**Calculated values of formation energy, minimum direct gap, Young's modulus and density for crystals of space group Cm**

Using VASP, we computed the formation energy, minimum direct gap, Young's modulus and density of 6 crystals of space group Cm at the r2SCAN+D3(BJ) level. The results are listed in the table.

<table>
<tr><th>crystal</th><th>formation energy (eV/atom)</th><th>minimum direct gap (eV)</th><th>Young's modulus (GPa)</th><th>density (g/cm³)</th></tr>
<tr><td>Al2SeS</td><td>-0.869</td><td>2.7</td><td>36.3</td><td>2.83</td></tr>
<tr><td>Ga2SeS</td><td>-0.671</td><td>2.1</td><td>42.0</td><td>4.47</td></tr>
<tr><td>GaIn3S4</td><td>-0.744</td><td>1.3</td><td>45.7</td><td>4.48</td></tr>
<tr><td>In2SeS</td><td>-0.689</td><td>1.8</td><td>46.0</td><td>5.57</td></tr>
<tr><td>Sb4TeSe5</td><td>-0.256</td><td>0.3</td><td>51.8</td><td>5.98</td></tr>
<tr><td>W3SeS5</td><td>-0.918</td><td>1.9</td><td>101.8</td><td>7.92</td></tr>
</table>

Sorting the crystals by density gives exactly the same order as sorting them by Young's modulus, without exception. With a Young's modulus of 101.8 GPa, W3SeS5 stands at the upper end of the range, while Al2SeS, at 36.3 GPa, marks the lower end. Each step down the group in the series Al2SeS 36.3 GPa, Ga2SeS 42.0 GPa, In2SeS 46.0 GPa is accompanied by an increase in the Young's modulus.